All values in the table below are results of calculations with HSE06 in the unnamed code. They give the density of states near the Fermi level and work function of 10 films that contain platinum. Before these calculations, the structures were relaxed with r2SCAN.

```json
[
  {"crystal": "Pt3O4(111)", "crystal structure": "Pm-3n", "film": "8.1 Å", "DOS within 0.2 eV of the Fermi level (states/eV per atom)": 0.55, "work function (eV)": 5.9},
  {"crystal": "BaPtSi3(100)", "crystal structure": "I4mm", "film": "4.4 Å", "DOS within 0.2 eV of the Fermi level (states/eV per atom)": 0.40, "work function (eV)": 3.4},
  {"crystal": "Pd2Pt7(0001)", "crystal structure": "P-31m", "film": "13.5 Å", "DOS within 0.2 eV of the Fermi level (states/eV per atom)": 1.30, "work function (eV)": 5.9},
  {"crystal": "Pt4B(0001)", "crystal structure": "R-3m", "film": "21.0 Å", "DOS within 0.2 eV of the Fermi level (states/eV per atom)": 0.51, "work function (eV)": 5.6},
  {"crystal": "Al6NiCuPt2(11-20)", "crystal structure": "P3m1", "film": "6.2 Å", "DOS within 0.2 eV of the Fermi level (states/eV per atom)": 0.34, "work function (eV)": 4.7},
  {"crystal": "Ni2PtRu3(100)", "crystal structure": "Pmma", "film": "7.4 Å", "DOS within 0.2 eV of the Fermi level (states/eV per atom)": 0.85, "work function (eV)": 5.0},
  {"crystal": "PtSi(110)", "crystal structure": "Pnma", "film": "6.1 Å", "DOS within 0.2 eV of the Fermi level (states/eV per atom)": 0.30, "work function (eV)": 5.0},
  {"crystal": "ThPt2B2C(100)", "crystal structure": "I4/mmm", "film": "7.6 Å", "DOS within 0.2 eV of the Fermi level (states/eV per atom)": 0.50, "work function (eV)": 4.5},
  {"crystal": "PtAs(10-10)", "crystal structure": "NiAs type", "film": "6.7 Å", "DOS within 0.2 eV of the Fermi level (states/eV per atom)": 0.54, "work function (eV)": 5.1},
  {"crystal": "Pt3Rh(111)", "crystal structure": "Cu3Au type", "film": "6.7 Å", "DOS within 0.2 eV of the Fermi level (states/eV per atom)": 1.29, "work function (eV)": 5.8}
]
```

Crystals with a larger work function tend to have a higher density of states near the Fermi level as well. Of Pt4B(0001) and Ni2PtRu3(100), it is Pt4B(0001) that has the larger work function (5.6 eV, against 5.0 eV for Ni2PtRu3(100)). Its density of states near the Fermi level, however, is lower: 0.51 states/eV per atom against 0.85 states/eV per atom.